The table lists 17 crystals of space group P4/mmm. For each one it gives the volume per atom, density of states near the Fermi level and density. All values were calculated with PBE in GPAW.

| crystal | volume per atom (Å³) | DOS within 0.2 eV of the Fermi level (states/eV per atom) | density (g/cm³) |
|---|---|---|---|
| ZnPt5As | 16.1 | 0.46 | 16.5 |
| NbIr | 16.0 | 0.83 | 14.8 |
| Hf3Mn | 19.2 | 1.31 | 12.8 |
| TiW | 16.5 | 1.17 | 11.6 |
| HfNiPb5 | 26.1 | 0.66 | 11.6 |
| TiAlW2 | 15.9 | 0.69 | 11.5 |
| VNiIr2Si4 | 12.8 | 0.42 | 9.9 |
| SiGePb4 | 30.6 | 0.33 | 8.4 |
| La2ScFeO6 | 12.5 | 0.42 | 6.3 |
| V6Cu2CO | 12.1 | 1.06 | 6.3 |
| VZn2Al | 14.1 | 0.35 | 6.1 |
| Zn2TeS | 20.5 | 0.30 | 5.9 |
| NaCdO2 | 12.7 | 1.05 | 5.5 |
| Zn4As2S | 19.7 | 0.31 | 5.3 |
| Sr2AgCBr | 25.8 | 0.30 | 4.8 |
| NaHgCl2 | 26.1 | 0.26 | 4.7 |
| Na4Mg2CS2 | 20.7 | 0.40 | 1.9 |

Crystals with a higher density mostly have a higher density of states near the Fermi level as well. The rule is not strict, though. Not every crystal fits. VNiIr2Si4 has a higher density than NaCdO2, 9.9 g/cm³ against 5.5 g/cm³. Yet its density of states near the Fermi level is lower, 0.42 states/eV per atom against 1.05 states/eV per atom.

Likewise, compare ZnPt5As with V6Cu2CO. The density is 16.5 g/cm³ for ZnPt5As and 6.3 g/cm³ for V6Cu2CO. The density of states near the Fermi level is 0.46 states/eV per atom for ZnPt5As and 1.06 states/eV per atom for V6Cu2CO. Here the crystal with the higher density has the density of states near the Fermi level that is lower. Hf3Mn has the highest density of states near the Fermi level in the table, at 1.31 states/eV per atom. NaHgCl2 has the lowest, at 0.26 states/eV per atom. On average, the density of states near the Fermi level is 0.35 states/eV per atom for the 4 crystals that contain zinc, and 0.68 states/eV per atom for the others. TiW and TiAlW2 nearly match in density (11.6 g/cm³ and 11.5 g/cm³). Their density of states near the Fermi level values, 1.17 states/eV per atom and 0.69 states/eV per atom, are far apart.